The table below contains 9 point defects in crystals that contain germanium. For each of them it gives the substitution energy and density of states near the Fermi level, which were calculated with HSE06 using the unnamed plane-wave code.

| crystal | crystal structure | defect | substitution energy (eV) | DOS within 0.4 eV of the Fermi level (states/eV per atom) |
|---|---|---|---|---|
| Cu2GeS3 | Imm2 | Se-doped, cell of 30 atoms | 0.28 | 0.01 |
| Hf5Ge3 | P6_3/mcm | Sb-doped, cell of 32 atoms | 0.68 | 0.39 |
| Ni2Ge | P6_3/mmc | Pd-doped, cell of 36 atoms | 0.09 | 0.40 |
| TaGe2 | P6_222 | Sb-doped, cell of 27 atoms | 0.94 | 0.26 |
| Zr5Ge3 | P6_3/mcm | Ti-doped, cell of 32 atoms | 0.72 | 0.39 |
| CaAu2Ge2 | I4/mmm | Sb-doped, cell of 25 atoms | −0.05 | 0.25 |
| Cu3Ge | P6_3/mmc | Ag-doped, cell of 24 atoms | 0.54 | 0.22 |
| V3Ge | Pm-3n | Sb-doped, cell of 32 atoms | 0.35 | 0.81 |
| Mo3Ge | Pm-3n | W-doped, cell of 32 atoms | 0.44 | 0.40 |

In this table, the substitution energy and the density of states near the Fermi level show no clear relation to each other. The density of states near the Fermi level ranges from 0.01 states/eV per atom for Se-doped Cu2GeS3 to 0.81 states/eV per atom for Sb-doped V3Ge. Defect energies are given for neutral defects, with atoms exchanged with the pure elements.